### Computed density and volume per atom for crystals of space group Fmmm

The table holds 10 crystals of space group Fmmm. It lists their density and volume per atom. VASP was used to compute these with PBE. Unlike the other values, the mean atomic mass is not computed. It comes from the formula alone.

| crystal | mean atomic mass (u) | density (g/cm³) | volume per atom (Å³) |
|---|---|---|---|
| NaB2 | 15 | 1.7 | 14.22 |
| Be2SeO4 | 23 | 2.4 | 16.11 |
| Al2Cu | 39 | 4.4 | 14.89 |
| Co | 59 | 8.5 | 11.56 |
| AlAs2 | 59 | 4.6 | 21.30 |
| Si2Sb | 59 | 4.7 | 21.14 |
| GeSn2 | 103 | 6.8 | 25.12 |
| Ta3P2 | 121 | 12.6 | 15.90 |
| Sb | 122 | 7.4 | 27.16 |
| Ta4Al | 150 | 14.0 | 17.80 |

The highest density belongs to Ta4Al, with 14.0 g/cm³. The lowest belongs to NaB2, with 1.7 g/cm³. The mean atomic mass mostly grows with the density. A few crystals may break this pattern. Compare Co with GeSn2. The density is higher for Co, at 8.5 g/cm³ against 6.8 g/cm³. The mean atomic mass of Co, 59 u, is nevertheless lower than that of GeSn2, 103 u. Why is GeSn2 less dense than Co despite its heavier atoms? The answer is the volume per atom. It is 25.12 Å³ for GeSn2 and 11.56 Å³ for Co. Density is the mean atomic mass over this volume. The volume difference is the whole reason.